## Point defects in crystals that contain carbon: density of states near the Fermi level and defect formation energy

The table below covers 8 point defects in crystals that contain carbon. The density of states near the Fermi level and defect formation energy in it were calculated with PBE, using GPAW.

| crystal | crystal structure | defect | DOS within 0.4 eV of the Fermi level (states/eV per atom) | defect formation energy (eV) |
|---|---|---|---|---|
| TiVC2 | R-3m | V vacancy, cell of 27 atoms | 0.35 | 6.23 |
| Si2C | P3m1 | C-on-Si antisite (next to 4 C), cell of 24 atoms | 0.21 | 3.75 |
| TaSiC2 | P3m1 | Ta interstitial, cell of 37 atoms | 0.33 | 4.99 |
| Si8GeC7 | Pm | C vacancy (site 1 of 7), cell of 31 atoms | 0.10 | 2.51 |
| TaC | I4/mmm | Ta vacancy, −1.6% biaxial strain in the (001) plane, cell of 31 atoms | 0.31 | 2.59 |
| Ta2Mo2CN3 | P3m1 | Ta vacancy (next to 6 N), cell of 31 atoms | 0.43 | 3.87 |
| ZrTaC2 | R-3m | Ta vacancy, cell of 27 atoms | 0.26 | 6.39 |
| TiAlC2 | R-3m | Ti-on-Al antisite, cell of 28 atoms | 0.41 | -2.54 |

For density of states near the Fermi level, the two ends are the Ta vacancy in Ta2Mo2CN3 at 0.43 states/eV per atom and the C vacancy in Si8GeC7 at 0.10 states/eV per atom. Knowing the defect formation energy of a crystal in this table doesn't really tell you much about its density of states near the Fermi level. The 3 crystals that contain silicon have a mean density of states near the Fermi level of 0.21 states/eV per atom, and the rest have one of 0.35 states/eV per atom. The defects are neutral, and their energies are for atoms exchanged with the pure elements.